Calculations with the unnamed plane-wave code at the PBE+D3(BJ) level furnish the mean nearest-neighbour distance and maximum atomic spin moment of the 8 sheets that contain titanium collected in the following table.

| crystal | form | mean nearest-neighbour distance (Å) | max. spin moment of an atom (μB) |
|---|---|---|---|
| TiCrI6 | 3 layers | 2.74 | 3.1 |
| TiVTe4 | single layer | 2.72 | 1.3 |
| TiBr3 | single layer | 2.57 | 0.8 |
| Ti2Br3Cl3 | 2 layers | 2.48 | 0.8 |
| TiCl3 | 2 layers | 2.41 | 0.8 |
| TiVSnS6 | single layer | 2.40 | 0.8 |
| MgTiP2S6 | 2 layers | 2.16 | 1.1 |
| NaTiWO4 | 2 layers | 2.07 | 0.4 |

The mean nearest-neighbour distance is largest for TiCrI6, with 2.74 Å, and smallest for NaTiWO4, with 2.07 Å. There is a general tendency for the maximum atomic spin moment to be larger in those crystals whose mean nearest-neighbour distance is larger. Compare TiBr3 with MgTiP2S6: the mean nearest-neighbour distance is larger for TiBr3 (2.57 Å, against 2.16 Å), whereas the maximum atomic spin moment is smaller (0.8 μB, against 1.1 μB). With mean nearest-neighbour distances of 2.74 Å and 2.72 Å, TiCrI6 and TiVTe4 are hardly distinguishable in this respect, yet the maximum atomic spin moment is 3.1 μB for the one and 1.3 μB for the other.